The table lists 11 films that contain cobalt with their work function and density of states near the Fermi level. All values were calculated with r2SCAN in VASP. The structures used here come from an earlier relaxation with PBEsol.

```
crystal          crystal structure    film  work function (eV)  DOS within 0.2 eV of the Fermi level (states/eV per atom)
CoNiSi4(110)              I4_1/amd   7.5 Å                5.10                                                      0.384
Al4CoPtRu2(110)             P4/mmm  10.5 Å                4.85                                                      0.494
CoRh(11-20)                WC type   7.9 Å                4.42                                                      0.900
Nb4CoSi(101)                P4/mcc   7.7 Å                4.11                                                      0.964
CoPtO2(11-20)                 R-3m   4.2 Å                4.72                                                      0.564
Al4CoRh2Ru(110)               P4mm   6.2 Å                4.78                                                      0.575
CoPdSi2(100)                  P2_1  13.8 Å                4.71                                                      0.450
CoSi2(110)                fluorite   5.6 Å                4.95                                                      0.470
Co2NiSi6(100)               I4/mmm   5.6 Å                4.98                                                      0.481
Co4Rh(110)                    I4/m   7.9 Å                4.29                                                      0.839
ZrCo2Si2(100)               I4/mmm   5.6 Å                4.49                                                      0.974
```

The work function is largest for CoNiSi4(110) (5.10 eV) and smallest for Nb4CoSi(101) (4.11 eV). As a rule, the density of states near the Fermi level is lower where the work function is larger. The rule does not always hold.

Among the departures from this tendency is Al4CoPtRu2(110). Its work function of 4.85 eV exceeds the 4.71 eV of CoPdSi2(100), whereas its density of states near the Fermi level (0.494 states/eV per atom) is higher than the 0.450 states/eV per atom found for CoPdSi2(100). Compare ZrCo2Si2(100) with Co4Rh(110) as well. Their work functions are 4.49 eV and 4.29 eV, so the work function of ZrCo2Si2(100) is larger. Their densities of states near the Fermi level are 0.974 states/eV per atom and 0.839 states/eV per atom. The density of states near the Fermi level of ZrCo2Si2(100) is thus higher, which again goes against the trend.